We now look at 6 point defects in crystals that contain tin. Their maximum atomic spin moment, change in volume per atom and density of states near the Fermi level, as given below, come from PBE calculations carried out in the unnamed code.

| crystal | crystal structure | defect | max. spin moment of an atom (μB) | change in volume (%) | DOS within 0.4 eV of the Fermi level (states/eV per atom) |
|---|---|---|---|---|---|
| MnCu2SnS4 | I-42m | 12.5% Br | 3.913 | 5.2 | 0.2 |
| Mn3SnN | R-3m | P-doped, cell of 30 atoms | 2.354 | 4.8 | 0.7 |
| Mn3Co3Sn2 | Amm2 | 8.33% Ti | 2.567 | 1.3 | 1.1 |
| SiGe4Sn3 | P3m1 | Mn-doped, cell of 32 atoms | 3.338 | 0.5 | 0.2 |
| AlCuSnO4 | Imma | 12.5% N | 0.331 | -0.3 | 0.2 |
| Mn2HgSn | Pmmm | Zn-doped, cell of 32 atoms | 3.495 | -1.5 | 0.7 |

The largest maximum atomic spin moment in the table belongs to MnCu2SnS4 with 12.5% Br (3.913 μB). The smallest maximum atomic spin moment belongs to AlCuSnO4 with 12.5% N (0.331 μB). In this table, the change in volume per atom and the maximum atomic spin moment show no clear relation to each other.